This table gives the volume per atom and density of states near the Fermi level of 15 crystals that contain nitrogen. The figures were calculated, using TPSS within VASP 6.6.1.

<table>
<tr><th>crystal</th><th>structure</th><th>volume per atom (Å³)</th><th>DOS within 0.2 eV of the Fermi level (states/eV per atom)</th></tr>
<tr><td>TaN</td><td>P-62m</td><td>11.499</td><td>0.1</td></tr>
<tr><td>TiAlN2</td><td>P4/nmm</td><td>9.042</td><td>0.2</td></tr>
<tr><td>Ta2W3C2N3</td><td>Pm</td><td>10.565</td><td>0.2</td></tr>
<tr><td>ZrTaNb2N4</td><td>P3m1</td><td>11.135</td><td>0.2</td></tr>
<tr><td>Al3SbPN</td><td>P3m1</td><td>19.206</td><td>0.2</td></tr>
<tr><td>ZrNb2VN4</td><td>P3m1</td><td>10.657</td><td>0.3</td></tr>
<tr><td>HfMoN</td><td>P3m1</td><td>13.720</td><td>0.3</td></tr>
<tr><td>GaInAsN</td><td>P3m1</td><td>18.948</td><td>0.4</td></tr>
<tr><td>TaN</td><td>rock salt</td><td>10.763</td><td>0.4</td></tr>
<tr><td>TaNb2CN2</td><td>P-3m1</td><td>10.964</td><td>0.4</td></tr>
<tr><td>TiNbCrN3</td><td>Imm2</td><td>9.879</td><td>0.5</td></tr>
<tr><td>Nb2SiN</td><td>P4/mmm</td><td>14.043</td><td>0.6</td></tr>
<tr><td>NbMoN</td><td>P3m1</td><td>13.109</td><td>0.7</td></tr>
<tr><td>CrMoN2</td><td>P-3m1</td><td>9.120</td><td>0.7</td></tr>
<tr><td>ZrHf2CN</td><td>R3m</td><td>14.680</td><td>0.7</td></tr>
</table>

Of the crystals listed, Al3SbPN has the largest volume per atom (19.206 Å³) and TiAlN2 the smallest (9.042 Å³). Knowing the density of states near the Fermi level of a crystal here tells us little about its volume per atom.